### Crystals of space group Amm2: Fermi velocity and volume per atom

The table lists the Fermi velocity and volume per atom of 8 crystals of space group Amm2, calculated with PBEsol in VASP 6.6.1.

| crystal | mean Fermi velocity (×10⁵ m/s) | volume per atom (Å³) |
|---|---|---|
| TiNbGe2 | 5.61 | 16.179 |
| LaNbCoAu | 2.99 | 20.252 |
| LiAuCl2 | 5.65 | 20.096 |
| CaZrSi2 | 4.11 | 19.515 |
| Ca2GaSb | 3.47 | 26.988 |
| Ca2GaAg | 4.08 | 25.722 |
| CrWB2 | 4.16 | 9.280 |
| Zr2GaBi | 3.65 | 21.456 |

The lowest Fermi velocity belongs to LaNbCoAu (2.99 ×10⁵ m/s), the highest Fermi velocity to LiAuCl2 (5.65 ×10⁵ m/s). As a rule, the Fermi velocity is lower where the volume per atom is larger.

LiAuCl2 runs against this tendency: its volume per atom is larger than that of CrWB2 (20.096 Å³ against 9.280 Å³), yet its Fermi velocity is higher (5.65 ×10⁵ m/s against 4.16 ×10⁵ m/s). Ca2GaAg and LaNbCoAu also break the tendency: Ca2GaAg has the larger volume per atom, 25.722 Å³ against 20.252 Å³, but its Fermi velocity of 4.08 ×10⁵ m/s is higher than the 2.99 ×10⁵ m/s of LaNbCoAu. With 20.252 Å³ and 20.096 Å³, LaNbCoAu and LiAuCl2 almost match in volume per atom, yet they reach a Fermi velocity of 2.99 ×10⁵ m/s and 5.65 ×10⁵ m/s.